### Crystals of space group Cmcm that contain fluorine and their lattice parameter c and volume per atom

Below are 7 crystals of space group Cmcm that contain fluorine. We calculated their lattice parameter c and volume per atom with PET-OMat-S, using UPET.

```
crystal,c (Å),volume per atom (Å³)
Fe2OF3,6.208,12.1
NaCoF3,7.515,11.9
NaBF4,6.911,12.6
MgCdHF3,6.703,13.1
NaFeF3,7.538,12.4
NaCrF3,7.462,12.8
LiCu2F5,9.861,12.5
```

Fe2OF3 has the smallest lattice parameter c of all entries. LiCu2F5 has the largest lattice parameter c. Lattice parameter c and volume per atom seem unrelated in this set of crystals. Neither follows the other in a clear way.